Computed maximum shift of a host atom, density of states near the Fermi level and outward shift of the neighbours for silicon vacancies in crystals that contain carbon

Listed here are maximum shift of a host atom, density of states near the Fermi level and outward shift of the neighbours for 10 silicon vacancies in crystals that contain carbon. The values were obtained from calculations with PBEsol in the unnamed code.

```
crystal,crystal structure,defect,max. shift of a host atom (Å),DOS within 0.4 eV of the Fermi level (states/eV per atom),mean outward shift of neighbours (Å)
Si4GeC3,Amm2,"Si vacancy (next to 4 C), cell of 47 atoms",0.43,0.167,0.37
Nb2Si3C5,Imm2,"Si vacancy (site 1 of 2), cell of 29 atoms",0.47,0.288,0.33
TiMoSi2C4,P3m1,"Si vacancy (site 2 of 2), cell of 31 atoms",0.29,0.261,0.24
Si3C,Imm2,"Si vacancy (site 2 of 3), cell of 39 atoms",0.44,0.121,0.23
WSiC2,P6_3mc,"Si vacancy, cell of 31 atoms",0.34,0.365,0.20
MoSiC2,P3m1,"Si vacancy (site 1 of 2), cell of 31 atoms",0.22,0.419,0.18
Si7C,C2/m,"Si vacancy (site 1 of 7), cell of 31 atoms",0.58,0.151,0.08
Nb10Si6C,P-31m,"Si vacancy, cell of 33 atoms",0.10,0.500,-0.02
Si4C,C2/m,"Si vacancy (site 2 of 4), cell of 29 atoms",0.71,0.159,-0.39
Si7Ge4C,Cm,"Si vacancy (site 1 of 7), cell of 35 atoms",0.91,0.197,-0.46
```

Of the listed crystals, the Si vacancy in Nb10Si6C has the highest density of states near the Fermi level, at 0.500 states/eV per atom, and the Si vacancy in Si3C the lowest, at 0.121 states/eV per atom. Crystals with a higher density of states near the Fermi level mostly have a smaller maximum shift of a host atom. One exception is given by the Si vacancy in Si7Ge4C and the Si vacancy in Si3C, with values of density of states near the Fermi level of 0.197 states/eV per atom and 0.121 states/eV per atom and values of maximum shift of a host atom of 0.91 Å and 0.44 Å. Here the crystal with the higher density of states near the Fermi level, the Si vacancy in Si7Ge4C, has the larger maximum shift of a host atom. A second departure is seen between the Si vacancy in Nb2Si3C5 and the Si vacancy in Si4GeC3. The density of states near the Fermi level is higher for the Si vacancy in Nb2Si3C5 (0.288 states/eV per atom) than for the Si vacancy in Si4GeC3 (0.167 states/eV per atom), whereas the maximum shift of a host atom is larger for the Si vacancy in Nb2Si3C5 (0.47 Å) than for the Si vacancy in Si4GeC3 (0.43 Å).